# Volume per atom, formation energy and density in crystals that contain tantalum

For 12 crystals that contain tantalum, the volume per atom, formation energy and density were calculated with PBEsol using VASP, and the results are collected in the following table. The mean atomic mass is not a result of the calculations. It follows directly from the chemical formula.

```json
[
  {"crystal": "Na2TaNbO6", "structure": "R3m", "volume per atom (Å³)": 12.33, "mean atomic mass (u)": 41.58, "formation energy (eV/atom)": -2.65, "density (g/cm³)": 5.60},
  {"crystal": "CaTa3Pb2O9", "structure": "P4/mmm", "volume per atom (Å³)": 13.03, "mean atomic mass (u)": 76.09, "formation energy (eV/atom)": -2.39, "density (g/cm³)": 9.70},
  {"crystal": "ZrTaN2", "structure": "C2/m", "volume per atom (Å³)": 11.06, "mean atomic mass (u)": 75.05, "formation energy (eV/atom)": -1.59, "density (g/cm³)": 11.27},
  {"crystal": "TaVN2", "structure": "Amm2", "volume per atom (Å³)": 9.59, "mean atomic mass (u)": 64.98, "formation energy (eV/atom)": -1.32, "density (g/cm³)": 11.25},
  {"crystal": "Ta2NbV3N6", "structure": "P-6", "volume per atom (Å³)": 10.33, "mean atomic mass (u)": 57.64, "formation energy (eV/atom)": -1.28, "density (g/cm³)": 9.27},
  {"crystal": "TaNbP2", "structure": "Pmm2", "volume per atom (Å³)": 15.50, "mean atomic mass (u)": 83.95, "formation energy (eV/atom)": -1.06, "density (g/cm³)": 9.00},
  {"crystal": "Hf3Ta3C2N", "structure": "P3", "volume per atom (Å³)": 14.37, "mean atomic mass (u)": 124.04, "formation energy (eV/atom)": -0.82, "density (g/cm³)": 14.33},
  {"crystal": "YTaB4", "structure": "Pmmm", "volume per atom (Å³)": 10.16, "mean atomic mass (u)": 52.18, "formation energy (eV/atom)": -0.75, "density (g/cm³)": 8.53},
  {"crystal": "Ta5P6", "structure": "P6_3/mcm", "volume per atom (Å³)": 16.32, "mean atomic mass (u)": 99.14, "formation energy (eV/atom)": -0.61, "density (g/cm³)": 10.09},
  {"crystal": "Na2SrTa2Te7", "structure": "I4/mmm", "volume per atom (Å³)": 34.15, "mean atomic mass (u)": 115.72, "formation energy (eV/atom)": -0.37, "density (g/cm³)": 5.63},
  {"crystal": "TaWTe4", "structure": "Pmn2_1", "volume per atom (Å³)": 25.21, "mean atomic mass (u)": 145.86, "formation energy (eV/atom)": -0.24, "density (g/cm³)": 9.61},
  {"crystal": "Ta3SbSe10", "structure": "P4mm", "volume per atom (Å³)": 42.75, "mean atomic mass (u)": 103.88, "formation energy (eV/atom)": -0.06, "density (g/cm³)": 4.04}
]
```

The volume per atom and the mean atomic mass tend to rise together: most crystals with a larger volume per atom also have a higher mean atomic mass. The comparison of Na2TaNbO6 with TaVN2 runs against this pattern. Although Na2TaNbO6 has a larger volume per atom (12.33 Å³ versus 9.59 Å³), its mean atomic mass of 41.58 u is lower than that of TaVN2 (64.98 u).

Of the crystals listed, 4 contain nitrogen. Their mean volume per atom is 11.34 Å³, while the mean for all others is 21.18 Å³. The largest volume per atom in the table belongs to Ta3SbSe10 (42.75 Å³), while TaVN2 has the smallest (9.59 Å³).

Calculations of this kind do not show whether all of these crystals can be made, and some of them exist only on paper.